Crystals that contain oxygen: calculated Poisson's ratio and effective hole mass

For 10 crystals that contain oxygen, Poisson's ratio and effective hole mass were computed using AM05 in SIESTA 5.4.2, and the results are collected below.

```
crystal,structure,Poisson's ratio,hole mass (mₑ)
CaO,rock salt,0.2110,0.82
SrO,rock salt,0.2255,0.82
Ba2NbAlO6,Fm-3m,0.2370,1.15
TiSnO3,P4mm,0.2689,0.47
HfO2,rutile,0.2966,1.92
MgIn2O4,spinel,0.3108,1.48
TaAg2SbO6,R-3,0.3265,2.02
ZnCdSn2O6,R3,0.3545,2.43
Mg2ZnCdO4,Pm,0.3676,0.84
Na2NiO2,I4/mmm,0.3817,2.47
```

Sorting by effective hole mass puts the crystals roughly, but not strictly, in order of rising Poisson's ratio. Not every pair fits. HfO2 has 1.92 mₑ for the effective hole mass and Mg2ZnCdO4 has 0.84 mₑ, but the Poisson's ratio of HfO2 (0.2966) is lower than that of Mg2ZnCdO4 (0.3676). The Poisson's ratio ranges from 0.2110 for CaO to 0.3817 for Na2NiO2.